We calculated the density of states near the Fermi level and volume per atom of 18 elemental crystals with HSE06, using VASP, and collect the results here.

```
crystal  structure  DOS within 0.2 eV of the Fermi level (states/eV per atom)  volume per atom (Å³)
Sn         diamond                                                      0.008                 35.14
Sb             bcc                                                      0.526                 26.07
Li             bcc                                                      0.394                 20.66
Li             hcp                                                      0.407                 20.51
Li            R-3m                                                      0.402                 20.49
Li             fcc                                                      0.415                 20.46
Ta             hcp                                                      0.989                 18.40
Nb             hcp                                                      1.042                 18.27
Ag             bcc                                                      0.243                 17.94
Au             fcc                                                      0.231                 17.57
Ti             hcp                                                      0.512                 17.03
Ru             bcc                                                      1.134                 13.68
Rh             hcp                                                      1.113                 13.54
Ru             hcp                                                      0.577                 13.22
Cu             hcp                                                      0.245                 12.01
Cu             bcc                                                      0.245                 12.00
Cu        P6_3/mmc                                                      0.232                 11.99
Cu             fcc                                                      0.223                 11.94
```

The density of states near the Fermi level is highest for Ru (bcc), with 1.134 states/eV per atom, and lowest for Sn, with 0.008 states/eV per atom. Across the table, the density of states near the Fermi level does not follow the volume per atom in any obvious way.